Calculated values of formation energy, band gap, density and volume per atom are reported here for 10 crystals that contain chlorine. They were obtained with VASP 6.6.1 at the PBE level.

| crystal | structure | formation energy (eV/atom) | band gap (eV) | density (g/cm³) | volume per atom (Å³) |
|---|---|---|---|---|---|
| LaY3Cl12 | P-6 | -2.308 | 3.847 | 3.397 | 25.39 |
| CsSrI2Cl | Pm | -1.953 | 3.881 | 3.489 | 48.52 |
| Cs4TaBiCl12 | R-3m | -1.651 | 1.135 | 3.358 | 37.00 |
| Li5AuCl6 | R3 | -1.534 | 2.664 | 2.811 | 21.87 |
| Rb2InAgCl6 | Fm-3m | -1.378 | 0.977 | 3.433 | 29.33 |
| YBe2N2Cl | P-6m2 | -0.962 | 1.120 | 3.971 | 11.88 |
| YAg2AuCl6 | Fm-3m | -0.771 | 0.000 | 4.058 | 29.23 |
| Ga7CCl12 | R-3 | -0.643 | 0.000 | 3.409 | 22.54 |
| Mg2PCl | P-4m2 | -0.627 | 0.000 | 1.694 | 28.18 |
| Mn2PCl | P-6m2 | -0.372 | 0.436 | 4.227 | 17.31 |

The formation energy and the band gap are inversely correlated in this set: a higher formation energy is mostly accompanied by a smaller band gap. Mn2PCl and YAg2AuCl6 depart from this trend: Mn2PCl has the higher formation energy (-0.372 eV/atom against -0.771 eV/atom), yet its band gap is larger (0.436 eV against 0.000 eV).